# Crystals that contain hydrogen: minimum direct gap, density, mean nearest-neighbour distance and effective hole mass

We list below the minimum direct gap, density, mean nearest-neighbour distance and effective hole mass of 8 crystals that contain hydrogen. None of these numbers is measured: all come from rev-vdW-DF2 calculations run in VASP 6.6.1.

| crystal | minimum direct gap (eV) | density (g/cm³) | mean nearest-neighbour distance (Å) | hole mass (mₑ) |
|---|---|---|---|---|
| HO (P4_12_12) | 4.2 | 1.881 | 1.012 | 5.5 |
| HBr (Cmc2_1) | 4.4 | 3.064 | 1.472 | 1.2 |
| H2Se (P4_2nm) | 3.3 | 2.705 | 1.502 | 0.9 |
| HSe (P4_12_12) | 2.4 | 3.717 | 1.508 | 1.5 |
| BaP2H4O4 (Ccce) | 5.2 | 3.042 | 1.581 | 1.5 |
| Ge2H2O3 (R-3) | 4.5 | 3.419 | 1.626 | 2.7 |
| AgBiHN (R3m) | 1.2 | 8.670 | 2.119 | 0.6 |
| NaBiHN (R3m) | 1.9 | 6.507 | 2.410 | 0.5 |

The minimum direct gap is largest for BaP2H4O4, at 5.2 eV, and smallest for AgBiHN, at 1.2 eV. As a rule of thumb, a larger minimum direct gap goes with a larger effective hole mass in this table, with some exceptions. BaP2H4O4 and HO go against the tendency. Although the minimum direct gap of BaP2H4O4 is larger (5.2 eV versus 4.2 eV), its effective hole mass is smaller than that of HO (1.5 mₑ versus 5.5 mₑ).

It should be remembered that not all of these crystals are known to be makeable. Calculations of this kind cannot settle that, and some exist only on paper.